# Films that contain palladium: surface energy and work function

This page collects calculated surface energy and work function for 11 films that contain palladium. The calculations used PBEsol in VASP 6.6.1.

\begin{tabular}{lrrrr}
\hline
crystal & crystal structure & film & surface energy (J/m²) & work function (eV) \\
\hline
SrPd2As2(100) & I4/mmm & 4.4 Å & 0.81 & 3.863 \\
CuPdSn2(010) & Pnnm & 7.0 Å & 1.07 & 4.150 \\
PdIrGe2(010) & Pmc2\_1 & 6.2 Å & 1.72 & 4.458 \\
PdGe(010) & Pnma & 5.3 Å & 1.29 & 4.556 \\
MnPdTe2(10-10) & P-3m1 & 3.6 Å & 0.52 & 4.674 \\
Pd2As(10-10) & P-62m & 5.8 Å & 1.11 & 4.784 \\
Ag2Pd(100) & C2/m & 4.6 Å & 1.22 & 4.897 \\
Pd4S(100) & P-42\_1c & 7.7 Å & 1.55 & 4.921 \\
PdS(11-20) & NiAs type & 10.8 Å & 0.59 & 5.186 \\
AuPd(10-10) & R-3m & 4.9 Å & 1.55 & 5.537 \\
CdPdO3(010) & Cc & 14.2 Å & 0.52 & 6.210 \\
\hline
\end{tabular}

Knowing the work function tells little about the surface energy here.